### Calculated maximum atomic spin moment, formation energy and volume per atom of crystals that contain indium

Consider 15 crystals that contain indium. For each of them, maximum atomic spin moment, formation energy and volume per atom were calculated with PBE+U, using VASP, and the results are collected in the table.

| crystal | max. spin moment of an atom (μB) | formation energy (eV/atom) | volume per atom (Å³) |
|---|---|---|---|
| GdMgIn3Pt (Pmma) | 6.98 | -0.53 | 22.8 |
| GdIn4AgAu (Pnma) | 6.96 | -0.30 | 23.7 |
| Gd2In6Cd2Pt (P4/mmm) | 6.95 | -0.43 | 24.3 |
| Gd2In8Ni (P4/mmm) | 6.94 | -0.34 | 23.9 |
| Gd2InPt2 (Pbam) | 6.92 | -0.99 | 23.5 |
| Ba2MnInF9 (P2_1) | 4.66 | -3.51 | 17.0 |
| Mn2GaInO5 (P6_3/mmc) | 4.59 | -2.05 | 13.0 |
| InFeF6 (P4_2nm) | 4.44 | -2.72 | 14.9 |
| In3FeO6 (Pc) | 4.29 | -1.88 | 12.6 |
| CrInTl2F6 (Fm-3m) | 2.95 | -2.44 | 18.7 |
| V3InO7 (P2_1/m) | 1.88 | -2.30 | 12.3 |
| Sc2V3InO9 (P6_3cm) | 1.84 | -2.81 | 12.0 |
| In2Ni2O5 (Cmcm) | 1.81 | -1.50 | 13.2 |
| Ba4In2Ni2O9 (Fmmm) | 1.60 | -2.20 | 17.1 |
| Ca2InNiO5 (Ima2) | 1.49 | -2.27 | 13.1 |

The formation energy ranges from -3.51 eV/atom for Ba2MnInF9 up to -0.30 eV/atom for GdIn4AgAu. As a rule, though not without exceptions, a higher formation energy goes together with a larger volume per atom in this table. Compare In3FeO6 with Ba2MnInF9. With -1.88 eV/atom against -3.51 eV/atom, In3FeO6 has the higher formation energy, and still its volume per atom is smaller: 12.6 Å³ against 17.0 Å³. We find a further exception in Mn2GaInO5 and CrInTl2F6. Although Mn2GaInO5 has the higher formation energy of the two, -2.05 eV/atom compared with -2.44 eV/atom, its volume per atom (13.0 Å³) is smaller than that of CrInTl2F6 (18.7 Å³). Averaged over the 5 crystals that contain gadolinium, the formation energy comes to -0.52 eV/atom, compared with -2.37 eV/atom for the rest.